Using VASP at the SG4 level, the formation energy and volume per atom were worked out for 8 crystals that contain barium, as the table shows.

| crystal | structure | formation energy (eV/atom) | volume per atom (Å³) |
|---|---|---|---|
| BaPb2 | CdI2 type | -0.4611 | 36.20 |
| Ba2HfSe2S2 | I4/mmm | -1.8928 | 27.71 |
| BaGe2 | CdI2 type | -0.5841 | 26.69 |
| BaScGeF | P4/nmm | -1.8230 | 24.49 |
| BaSi2 | CdI2 type | -0.4538 | 24.12 |
| BaAsF | Cmcm | -2.3084 | 23.12 |
| BaAlGeF | P4/nmm | -1.7110 | 21.38 |
| BaGaGeF | P4/nmm | -1.6873 | 21.35 |

The volumes per atom did not follow the formation energies in any evident way. Although the formation energy of BaPb2 (-0.4611 eV/atom) was close to that of BaSi2 (-0.4538 eV/atom), their volumes per atom differed markedly, at 36.20 Å³ and 24.12 Å³. Among the 4 crystals that contain fluorine, the formation energy averaged -1.8824 eV/atom, against -0.8479 eV/atom among the rest.